For 6 crystals with the zinc-blende structure the calculated elastic constant C44, lattice parameter a and elastic constant C12 are given below. The calculations used PW91 and were run in GPAW.

```
crystal  C44 (GPa)   a (Å)  C12 (GPa)
AlSb          37.1  6.2101         36
ZnSe          37.8  5.7234         46
AlP           61.0  5.5064         62
HgO            8.9  5.2968         80
CdO           31.6  5.1177         90
ZnO           65.6  4.6066        119
```

The lattice parameter a is largest for AlSb, with 6.2101 Å, and smallest for ZnO, with 4.6066 Å. Ranking by lattice parameter a gives the same sequence as ranking by elastic constant C12, read backwards, with no exceptions.